**Calculated density, volume per atom and band gap for crystals that contain cadmium**

I ran r2SCAN calculations in VASP for 18 crystals that contain cadmium, and the table collects the resulting density, volume per atom and band gap. I include the mean atomic mass for reference. It depends only on the formula.

```
crystal,density (g/cm³),volume per atom (Å³),band gap (eV),mean atomic mass (u)
RbCdBr3 (P6_3/mmc),4.3,33.88,3.426,87.5
MgTi2CdO6 (R3),5.0,10.88,3.414,32.8
CaZn2CdO4 (P3m1),5.0,14.38,1.185,43.4
SrCd (CsCl type),5.0,33.00,0.000,100.0
MgCdGe (half-Heusler),5.3,21.96,0.000,69.8
Cd2HgC3N6 (C2/m),5.5,13.60,1.632,45.5
Cd2SnS3 (P2_1/m),5.6,21.67,0.269,73.3
Cd5Te3Se2 (Cm),5.6,32.58,0.960,110.3
ZnCd6HgSe8 (P1),5.8,28.16,0.874,98.3
MgZn3Cd4O8 (Pm),5.9,13.99,0.686,49.9
MgCd6Hg5Te6S6 (P31m),6.1,30.23,0.000,110.8
CdO (P4_2/mnm),6.2,17.21,0.152,64.2
ZnGa4CdO8 (F-43m),6.3,10.98,2.626,41.8
Cd3Te2Se (P-6m2),6.9,26.86,0.000,111.9
CdWSe4 (Pnc2),7.2,23.62,0.000,102.0
La3Cd2Hg (P-3m1),7.8,30.06,0.000,140.4
Cd4Bi2O (I4/mmm),8.7,23.98,0.000,126.2
CaCdAu2 (Heusler),10.7,21.13,0.000,136.6
```

As a rule of thumb, the mean atomic mass and the band gap pull in opposite directions here: where the mean atomic mass is higher, the band gap tends to be smaller. The rule does not hold for Cd5Te3Se2 compared with MgCdGe. Its mean atomic mass is higher (110.3 u versus 69.8 u), but its band gap is larger (0.960 eV versus 0.000 eV).